Collected here are the density of states near the Fermi level, distance to the site's neighbours and change in volume per atom of 13 phosphorus-doped crystals. None of the values is taken from experiment, since each was obtained in an HSE06 calculation with the unnamed plane-wave code.

| crystal | crystal structure | defect | DOS within 0.4 eV of the Fermi level (states/eV per atom) | mean distance to neighbours (Å) | change in volume (%) |
|---|---|---|---|---|---|
| Sc3InN | Pm-3m | P-doped, cell of 40 atoms | 0.398 | 2.406 | 3.69 |
| Ti2AlN | P6_3/mmc | P-doped, cell of 32 atoms | 0.330 | 2.240 | 3.64 |
| YC2 | I4/mmm | P-doped, cell of 24 atoms | 0.209 | 1.701 | 3.16 |
| Zr3InN2 | P6_3/mmc | P-doped, cell of 36 atoms | 0.371 | 2.466 | 2.58 |
| Nb4N5 | I4/m | P-doped, cell of 36 atoms | 0.176 | 2.414 | 2.34 |
| NbC | rock salt | P-doped, cell of 54 atoms | 0.301 | 2.408 | 1.69 |
| TiS | NiAs type | P-doped, cell of 36 atoms | 0.365 | 2.454 | 0.29 |
| Si2Ge9C | P3m1 | P-doped, cell of 36 atoms | 0.111 | 2.388 | 0.02 |
| Nb3S4 | P6_3/m | P-doped, cell of 28 atoms | 0.273 | 2.535 | -0.04 |
| InAs | rock salt | P-doped, cell of 32 atoms | 0.481 | 2.768 | -0.64 |
| Zr5Te4 | I4/m | P-doped, cell of 27 atoms | 0.552 | 2.697 | -0.92 |
| Hf5Te4 | I4/m | P-doped, cell of 27 atoms | 0.460 | 2.683 | -1.14 |
| GaTe | rock salt | P-doped, cell of 32 atoms | 0.335 | 2.645 | -2.09 |

Crystals with a larger distance to the site's neighbours tend to have a smaller change in volume per atom, although the trend is not strict. An exception to the trend appears when P-doped Zr3InN2 is compared with P-doped Si2Ge9C. The distance to the site's neighbours of P-doped Zr3InN2, 2.466 Å, is larger than that of P-doped Si2Ge9C, 2.388 Å, and still its change in volume per atom is larger, 2.58 % against 0.02 %.